We calculated the change in volume per atom, distance to the site's neighbours and substitution energy of 11 arsenic-doped crystals that contain sulfur with PET-OMat-S+D3(BJ). The calculations used UPET 0.3.1. The table gives the results.

| crystal | crystal structure | defect | change in volume (%) | mean distance to neighbours (Å) | substitution energy (eV) |
|---|---|---|---|---|---|
| Ga3InSe3S | P3m1 | As-doped, cell of 32 atoms | -0.29 | 2.43 | 1.390 |
| Ga2In2Se3S | P3m1 | As-doped, cell of 32 atoms | 0.01 | 2.48 | 1.216 |
| Mo4TeSe4S3 | Cm | As-doped, cell of 24 atoms | -0.60 | 2.56 | 1.088 |
| W3MoSe4S4 | P3m1 | As-doped, cell of 36 atoms | 0.18 | 2.57 | 1.696 |
| Hf2TiSe3S3 | P3m1 | As-doped, cell of 36 atoms | -0.67 | 2.59 | 1.662 |
| Hf4SeS7 | P3m1 | As-doped, cell of 36 atoms | 0.44 | 2.62 | 2.817 |
| ZrHfSeS3 | P3m1 | As-doped, cell of 24 atoms | 0.06 | 2.68 | 2.831 |
| Sn2SeS3 | P3m1 | As-doped, cell of 24 atoms | 0.02 | 2.69 | 1.706 |
| ZrHfS4 | P-3m1 | As-doped, cell of 24 atoms | 0.15 | 2.69 | 2.819 |
| ZrHfSe2S2 | P-3m1 | As-doped, cell of 24 atoms | -0.24 | 2.69 | 2.613 |
| Ti2Sn3Se4S6 | P3m1 | As-doped, cell of 45 atoms | -0.27 | 2.70 | 1.385 |

For substitution energy, As-doped ZrHfSeS3 stands at the top with 2.831 eV. As-doped Mo4TeSe4S3 stands at the bottom with 1.088 eV. The substitution energy largely follows the change in volume per atom. Crystals with a larger change in volume per atom mostly show a higher substitution energy. An exception is As-doped Ga2In2Se3S. Its change in volume per atom of 0.01 % is larger than the -0.67 % of As-doped Hf2TiSe3S3. Its substitution energy of 1.216 eV is lower than the 1.662 eV of As-doped Hf2TiSe3S3. On average, the substitution energy is 2.548 eV for the 5 crystals that contain hafnium. For the rest, it is 1.413 eV.